Listed below are 6 crystals of space group Pm-3m with their formation energy and Debye temperature, all calculated in CP2K with PBE+D3(BJ).

```json
[
  {"crystal": "Sn4AsP3", "formation energy (eV/atom)": -0.0633, "elastic Debye temperature (K)": 314},
  {"crystal": "Sn4As3P", "formation energy (eV/atom)": -0.0754, "elastic Debye temperature (K)": 288},
  {"crystal": "Ba3PbO", "formation energy (eV/atom)": -1.4513, "elastic Debye temperature (K)": 212},
  {"crystal": "KLi3I4", "formation energy (eV/atom)": -1.4853, "elastic Debye temperature (K)": 187},
  {"crystal": "Sr3PbO", "formation energy (eV/atom)": -1.5228, "elastic Debye temperature (K)": 271},
  {"crystal": "K3LiI4", "formation energy (eV/atom)": -1.6673, "elastic Debye temperature (K)": 148}
]
```

Of the crystals listed, Sn4AsP3 has the highest formation energy, at −0.0633 eV/atom, and K3LiI4 the lowest, at −1.6673 eV/atom. The Debye temperature and the formation energy mostly rise together across the table. Sr3PbO runs against this: its Debye temperature is higher than that of Ba3PbO (271 K against 212 K), yet its formation energy is lower (−1.5228 eV/atom against −1.4513 eV/atom).